Calculated mean nearest-neighbour distance and surface energy for films with (11-20) faces that contain sulfur

For 12 films with (11-20) faces that contain sulfur, the table gives the mean nearest-neighbour distance and surface energy as calculated in SevenNet 0.13.0 at the SevenNet-0 level.

\begin{tabular}{lrrrr}
\hline
crystal & crystal structure & film & mean nearest-neighbour distance (Å) & surface energy (J/m²) \\
\hline
CdHgS2(11-20) & R3m & 6.3 Å & 2.5128 & 0.27 \\
MgCdSeS(11-20) & P3m1 & 8.4 Å & 2.4941 & 0.35 \\
YTlS2(11-20) & R-3m & 7.9 Å & 2.7499 & 0.59 \\
Ni2SeS(11-20) & P-6m2 & 3.6 Å & 2.2289 & 0.00 \\
NaGdSeS(11-20) & R3m & 8.1 Å & 2.7306 & 0.70 \\
Zn2BeSe2S(11-20) & P3m1 & 5.7 Å & 2.2623 & 0.24 \\
KGdS2(11-20) & R-3m & 8.1 Å & 2.7928 & 0.64 \\
Cd5Te4S(11-20) & R3m & 6.8 Å & 2.7205 & 0.18 \\
MgCdTeS(11-20) & R3m & 8.6 Å & 2.5284 & 0.27 \\
Zn5Te2Se2S(11-20) & R3m & 8.3 Å & 2.4415 & 0.22 \\
NaBiSeS(11-20) & R3m & 6.2 Å & 2.6977 & 0.47 \\
Zn3CdHgS5(11-20) & R3m & 3.9 Å & 2.3407 & 0.23 \\
\hline
\end{tabular}

Of all entries, NaGdSeS(11-20) has the highest surface energy (0.70 J/m²) and Ni2SeS(11-20) the lowest surface energy (0.00 J/m²). There is a tendency for the surface energy to be higher when the mean nearest-neighbour distance is larger. Cd5Te4S(11-20) and MgCdSeS(11-20) go against this tendency. Cd5Te4S(11-20) has the larger mean nearest-neighbour distance (2.7205 Å against 2.4941 Å), yet its surface energy is lower: 0.18 J/m² against 0.35 J/m². The mean nearest-neighbour distance hardly separates NaGdSeS(11-20) (2.7306 Å) from Cd5Te4S(11-20) (2.7205 Å). Their surface energies, 0.70 J/m² and 0.18 J/m², are clearly apart.